Computed volume per atom, formation energy and density of crystals of space group Cmc2_1

The following table gives calculated volume per atom, formation energy and density for 19 crystals of space group Cmc2_1. The calculations used PET-OMAD-S as implemented in UPET.

| crystal | volume per atom (Å³) | formation energy (eV/atom) | density (g/cm³) |
|---|---|---|---|
| Sc2AlN3 | 12.080 | −1.72 | 3.64 |
| ScAl2N3 | 11.484 | −1.57 | 3.40 |
| Mg2CdSeS2 | 24.329 | −1.11 | 3.46 |
| Mg2ZnSe2S | 23.635 | −1.09 | 3.56 |
| ZrHf2AlN | 16.606 | −1.06 | 9.78 |
| Mg2CdSe2S | 25.573 | −1.04 | 3.80 |
| AlGa2N3 | 11.074 | −0.91 | 5.21 |
| Rb2Se3 | 32.156 | −0.80 | 4.21 |
| MoP2 | 14.349 | −0.63 | 6.09 |
| AlIn2N3 | 13.590 | −0.50 | 6.08 |
| Ga3AsP2 | 20.906 | −0.37 | 4.58 |
| Ga3AsN2 | 14.340 | −0.35 | 6.02 |
| AlGa2As3 | 22.784 | −0.35 | 4.75 |
| GeSnSe2 | 24.540 | −0.33 | 5.91 |
| CdHg2Se2S | 27.363 | −0.33 | 7.12 |
| Cd2HgTe3 | 34.371 | −0.29 | 6.51 |
| LiSnSb | 24.321 | −0.25 | 5.63 |
| GaIn2N3 | 14.000 | −0.20 | 6.75 |
| GePb3C2 | 21.889 | 1.19 | 9.08 |

ZrHf2AlN shows the highest density in the table (9.78 g/cm³), while ScAl2N3 shows the lowest density (3.40 g/cm³). On the whole, the formation energy increases with the density, though the trend admits exceptions. Take ZrHf2AlN and LiSnSb. The density of ZrHf2AlN is higher, 9.78 g/cm³ against 5.63 g/cm³, but its formation energy, −1.06 eV/atom, is lower than that of LiSnSb, −0.25 eV/atom. Of the entries, 3 contain magnesium. Their density averages 3.61 g/cm³, against 5.92 g/cm³ for the others.